This table covers 9 crystals that contain platinum. Listed are Fermi velocity and density of states near the Fermi level, calculated at the LDA (VWN) level with FLEUR. Structural relaxation was done separately, with PBE, before these runs. The mean atomic mass is not a calculated result. It follows from the formula.

| crystal | structure | mean atomic mass (u) | mean Fermi velocity (×10⁵ m/s) | DOS within 0.2 eV of the Fermi level (states/eV per atom) |
|---|---|---|---|---|
| Au2Pt | I4/mmm | 196.34 | 7.568 | 0.46 |
| PtBi | NiAs type | 202.03 | 8.408 | 0.51 |
| FeNiPdPt | Pmmm | 104.01 | 2.824 | 0.93 |
| MnNi2Pt | P2/m | 91.85 | 3.007 | 0.98 |
| VPt3 | Cu3Au type | 159.05 | 2.537 | 1.14 |
| Pt2Ru | Immm | 163.74 | 3.395 | 1.60 |
| NiPt | P4/mmm | 126.89 | 3.031 | 1.66 |
| PdPt3 | Cu3Au type | 172.91 | 3.091 | 1.83 |
| Pt2Rh | Immm | 164.36 | 3.463 | 1.98 |

The data show no consistent pattern between Fermi velocity and density of states near the Fermi level. Pt2Rh has the highest density of states near the Fermi level, 1.98 states/eV per atom, and Au2Pt the lowest, 0.46 states/eV per atom. MnNi2Pt (Fermi velocity 3.007 ×10⁵ m/s, density of states near the Fermi level 0.98 states/eV per atom) and NiPt (Fermi velocity 3.031 ×10⁵ m/s, density of states near the Fermi level 1.66 states/eV per atom) match closely in Fermi velocity but not in density of states near the Fermi level.